A table of elastic constant C33, density, elastic constant C11 and mean nearest-neighbour distance for crystals that contain silicon

The elastic constant C33, density, elastic constant C11 and mean nearest-neighbour distance shown for these 10 crystals that contain silicon are calculated values, obtained with PET-MAD-S 1.6 in UPET.

```
crystal    structure  C33 (GPa)  density (g/cm³)  C11 (GPa)  mean nearest-neighbour distance (Å)
WSi2          I4/mmm     490.61             9.96        380                                 2.60
SiPb2C           R3m     112.86             7.71         92                                 2.42
Si4GePbN8        R3m     505.41             6.21        520                                 1.88
Si3Ge3N8        R-3m     645.83             5.44        614                                 1.83
HfSi4C5          I-4     320.22             5.17        335                                 1.91
HfSi5N8          I-4     295.96             4.89        311                                 1.75
Si3Ge3N8          R3     503.49             4.74        458                                 1.76
Si3Ge5Sn2      I-4m2     100.84             4.71        119                                 2.47
Si2Sn          P-3m1     130.78             3.90        119                                 2.42
Si3P4           P31c     130.09             2.39        121                                 2.23
```

At the top stands Si3Ge3N8 (R-3m), whose elastic constant C33 of 645.83 GPa is the highest in the table. At the other end lies Si3Ge5Sn2, at 100.84 GPa. Crystals with a higher elastic constant C33 tend to have a higher elastic constant C11 as well.

SiPb2C and Si3Ge5Sn2 do not fit the pattern. The elastic constant C33 of SiPb2C, 112.86 GPa, is higher than that of Si3Ge5Sn2, 100.84 GPa, but its elastic constant C11 is lower: 92 GPa versus 119 GPa. A mean elastic constant C33 of 487.67 GPa for the 4 crystals that contain nitrogen stands against 214.23 GPa for all the others.